## Summary of calculated lattice parameter b, formation energy and lattice parameter a in crystals of space group I2_12_12_1 that contain phosphorus

This table covers 10 crystals of space group I2_12_12_1 that contain phosphorus. The lattice parameter b, formation energy and lattice parameter a shown for each were computed with PET-OMat-S, and the runs were done in UPET.

| crystal | b (Å) | formation energy (eV/atom) | a (Å) |
|---|---|---|---|
| In4As3P | 6.14 | -0.23 | 6.13 |
| MgPbAsP | 6.16 | -0.12 | 6.04 |
| MgSnAsP | 6.08 | -0.31 | 6.00 |
| AlGa3Sb2P2 | 5.86 | -0.24 | 5.86 |
| MgGeAsP | 5.94 | -0.29 | 5.86 |
| Al3AgAsPTe2 | 5.83 | -0.42 | 5.84 |
| MgSiAsP | 5.90 | -0.36 | 5.81 |
| AlGa3As2P2 | 5.62 | -0.41 | 5.62 |
| ZnGeAsP | 5.65 | -0.18 | 5.59 |
| AlBPN | 4.69 | -0.45 | 4.17 |

- In this table, In4As3P has the largest lattice parameter a, at 6.13 Å, and AlBPN the smallest, at 4.17 Å.
- As a rule, the lattice parameter b is larger where the lattice parameter a is larger, with some exceptions.
- The trend does not hold for In4As3P and MgPbAsP. With 6.13 Å against 6.04 Å, In4As3P has the larger lattice parameter a, and still its lattice parameter b, at 6.14 Å, is smaller than that of MgPbAsP, at 6.16 Å.

These calculations do not settle whether each crystal can be made. A few of them have so far been described only on paper.